### Crystals of space group Pm that contain palladium and their shear moduli

The table lists the shear moduli of 9 crystals of space group Pm that contain palladium, calculated with MACE-MPA-0 in MACE 0.3.16. The calculations do not provide the mean atomic mass. It is obtained from the formula of each crystal.

| crystal | mean atomic mass (u) | shear modulus (GPa) |
|---|---|---|
| Co10AgPd3 | 73 | 84.05 |
| FeCo2Ni3Pd2 | 70 | 87.74 |
| CoPdPt2Si2Ge2 | 95 | 59.93 |
| FeCo2Pd5 | 88 | 61.54 |
| NiPd2RuSi4 | 61 | 70.89 |
| Co2Pd5Pt | 106 | 67.45 |
| CoPdSiGe | 67 | 61.07 |
| TiNi2PdGe4 | 70 | 32.45 |
| NiPd2IrSi4 | 72 | 70.13 |

FeCo2Ni3Pd2 shows the highest shear modulus, 87.74 GPa. At the other end, TiNi2PdGe4 has the lowest shear modulus, 32.45 GPa. The data give no clear sign that the shear modulus depends on the mean atomic mass. Averaged over the 3 crystals that contain germanium, the shear modulus is 51.15 GPa, against 73.63 GPa for the rest.